The table lists the elastic constant C44, elastic constant C33 and elastic constant C11 of 8 crystals of two elements. All values were calculated with PBEsol in Quantum ESPRESSO.

| crystal | structure | C44 (GPa) | C33 (GPa) | C11 (GPa) |
|---|---|---|---|---|
| TaP | I4_1md | 119.3 | 304.65 | 369.7 |
| NbMo3 | P4/mmm | 90.9 | 463.29 | 398.5 |
| SnO2 | P4_2/mnm | 89.6 | 405.68 | 228.8 |
| Ge3Sn | P-4m2 | 44.8 | 94.73 | 110.7 |
| GeS2 | P3_121 | 18.2 | 98.39 | 35.8 |
| BaZn | R-3m | 15.4 | 54.34 | 49.9 |
| HgS | wurtzite | 13.0 | 91.86 | 82.3 |
| KN3 | R-3m | 2.4 | 52.18 | 22.3 |

The elastic constant C44 ranges from 2.4 GPa for KN3 to 119.3 GPa for TaP. In most cases, a higher elastic constant C11 goes with a higher elastic constant C44. Exceptions may occur. HgS is an exception. Its elastic constant C11 is higher than that of GeS2 (82.3 GPa against 35.8 GPa). Yet its elastic constant C44, 13.0 GPa, is lower than that of GeS2, 18.2 GPa.